### Effective electron mass and minimum direct gap across a set of crystals of two elements

The table below lists the effective electron mass and minimum direct gap of 9 crystals of two elements, all calculated with LDA in CP2K 2026.2. Keep in mind that the geometries come from an r2SCAN relaxation carried out beforehand.

| crystal | structure | electron mass (mₑ) | minimum direct gap (eV) |
|---|---|---|---|
| ZnS | P6_3mc | 0.153 | 1.880 |
| HgP4 | P4_12_12 | 0.202 | 0.386 |
| Ga2O3 | R-3c | 0.225 | 2.870 |
| Si7Ge3 | R3m | 0.257 | 1.128 |
| Ge3N4 | P31c | 0.272 | 2.439 |
| Rb2Se | antifluorite | 0.295 | 1.982 |
| GeC | P3m1 | 0.430 | 3.560 |
| CdP4 | P4_12_12 | 0.878 | 1.083 |
| Ga3Fe | P4_2/mnm | 0.933 | 0.640 |

Of the crystals in the table, Ga3Fe has the largest effective electron mass, 0.933 mₑ, and ZnS has the smallest, 0.153 mₑ. We looked for a link between the minimum direct gap and the effective electron mass in this table and found none that is clear.